**Table: density, volume per atom and lattice parameter b of crystals of space group Pm that contain oxygen**

We look at 6 crystals of space group Pm that contain oxygen. Their density, volume per atom and lattice parameter b were calculated with LDA. The code was the unnamed code.

| crystal | density (g/cm³) | volume per atom (Å³) | b (Å) |
|---|---|---|---|
| Ti2NbWO8 | 6.53 | 10.61 | 2.87 |
| TaNbVWO8 | 8.17 | 10.79 | 2.82 |
| SrCuSO | 4.95 | 16.70 | 3.37 |
| TaNb3O10 | 4.41 | 16.67 | 3.51 |
| Zn3BeCd4O8 | 6.52 | 12.45 | 3.23 |
| VIrRu2O8 | 7.97 | 9.96 | 3.03 |

Crystals with a larger lattice parameter b mostly have a lower density. The tendency does not hold for VIrRu2O8 and Ti2NbWO8. The lattice parameter b is 3.03 Å for VIrRu2O8 and 2.87 Å for Ti2NbWO8. The density is 7.97 g/cm³ for VIrRu2O8 and 6.53 g/cm³ for Ti2NbWO8, so higher for VIrRu2O8.